## Density and density of states near the Fermi level of crystals of space group I4/mmm, calculated values

Here are the density and density of states near the Fermi level of 6 crystals of space group I4/mmm. None of these values is taken from experiment: each comes from my own LDA calculation in CP2K.

```
crystal	density (g/cm³)	DOS within 0.2 eV of the Fermi level (states/eV per atom)
LaCo2B2	7.31	0.42
Ti2Te2C	5.64	0.92
CsI3	5.47	1.11
ScCu2Si2	5.45	0.22
Si2Sn	5.16	0.45
CaNi2Si2	4.93	0.57
```

Among these crystals, the density of LaCo2B2 is highest, at 7.31 g/cm³, while that of CaNi2Si2 is lowest, at 4.93 g/cm³. No clear tendency links the density to the density of states near the Fermi level among these crystals. Split into two groups, the table gives a mean density of 5.18 g/cm³ for the 3 crystals that contain silicon and 6.14 g/cm³ for all others.